## Point defects in crystals that contain titanium and their outward shift of the neighbours, maximum shift of a host atom and defect formation energy

We calculated the outward shift of the neighbours, maximum shift of a host atom and defect formation energy of 10 point defects in crystals that contain titanium. The method was r2SCAN+D3(BJ)-ATM. The calculations ran in the unnamed plane-wave code.

```
crystal     crystal structure                                              defect  mean outward shift of neighbours (Å)  max. shift of a host atom (Å)  defect formation energy (eV)
Ti3WC4                   R-3m  C vacancy (next to 3 Ti and 3 W), cell of 31 atoms                                 0.061                          0.071                          0.36
TiTaAlC                P6_3mc                        Ti vacancy, cell of 31 atoms                                 0.074                          0.076                          5.20
Ba2ZrTiO6                P4mm          O vacancy (next to 2 Zr), cell of 39 atoms                                 0.029                          0.084                          7.14
Zr2HfTiSi4                 Pm          Si vacancy (site 1 of 4), cell of 31 atoms                                -0.014                          0.112                          2.92
Ba2TiSnO6               Fm-3m                        Sn vacancy, cell of 39 atoms                                 0.114                          0.114                         11.22
TiReSi                  P-62m                        Ti vacancy, cell of 26 atoms                                -0.043                          0.155                          4.96
Zr2HfTiO8                 I-4                        Ti vacancy, cell of 47 atoms                                 0.163                          0.166                         15.82
Zr3TiTe7Se               P3m1   Ti-on-Te antisite (site 6 of 7), cell of 36 atoms                                -0.079                          0.182                          3.76
BaTiO3                   P4mm           O vacancy (1-fold site), cell of 39 atoms                                 0.263                          0.263                          5.88
ZrHf2TiO8               P-42m                        Hf vacancy, cell of 47 atoms                                 0.224                          0.349                         17.82
```

No crystal in the table has a defect formation energy above that of the Hf vacancy in ZrHf2TiO8, which is 17.82 eV. No crystal has one below that of the C vacancy in Ti3WC4, which is 0.36 eV. The defect formation energy and the outward shift of the neighbours tend to rise together. There may be exceptions. An exception is the Ti vacancy in TiReSi. Its defect formation energy of 4.96 eV is higher than the 0.36 eV of the C vacancy in Ti3WC4. Its outward shift of the neighbours of -0.043 Å is smaller than the 0.061 Å of the C vacancy in Ti3WC4. Defects are treated as neutral. The reference for exchanged atoms is the pure elements.